The table lists elastic constant C13, maximum zone-centre phonon frequency without LO shift and shear modulus for 15 crystals of space group P3m1, all calculated with PBE in the unnamed plane-wave code.

```
crystal      C13 (GPa)  max. phonon at Γ, no LO shift (cm⁻¹)  shear modulus (GPa)
AlGaIn2Sb4       19.68                                 298.2                   23
Al3GaIn2Sb6      20.03                                 306.9                   24
MgZnCdTe3        23.39                                 255.5                   15
GaIn2Sb2P        23.45                                 285.7                   24
ZnCd3Te2Se2      27.41                                 201.5                   14
Mg2Cd2TeSe3      28.40                                 297.4                   14
Ca2CdHgS4        32.71                                 313.3                    9
CdSn2Te2Se       32.84                                 132.8                   16
Zn2Cd4TeS5       34.45                                 310.5                   20
GaBPN            44.03                                 857.3                  116
Si3SnC2          56.63                                 838.6                   63
Ga2CO            68.34                                 636.9                   58
WSi3C4           82.80                                 817.6                  146
MgZn3O4          88.92                                 567.1                   43
HfVWC3          219.82                                 648.9                  178
```

As a rule, though with exceptions, the maximum zone-centre phonon frequency without LO shift is higher in crystals whose shear modulus is higher. Not every pair follows the tendency. The shear modulus of GaIn2Sb2P is higher than that of Ca2CdHgS4 (24 GPa versus 9 GPa), while its maximum zone-centre phonon frequency without LO shift of 285.7 cm⁻¹ is lower than the 313.3 cm⁻¹ of Ca2CdHgS4.

Mean maximum zone-centre phonon frequency without LO shift: 735.5 cm⁻¹ for the 4 crystals that contain carbon, 347.8 cm⁻¹ for all others. At the top of the range sits GaBPN, with a maximum zone-centre phonon frequency without LO shift of 857.3 cm⁻¹. CdSn2Te2Se is at the bottom with 132.8 cm⁻¹.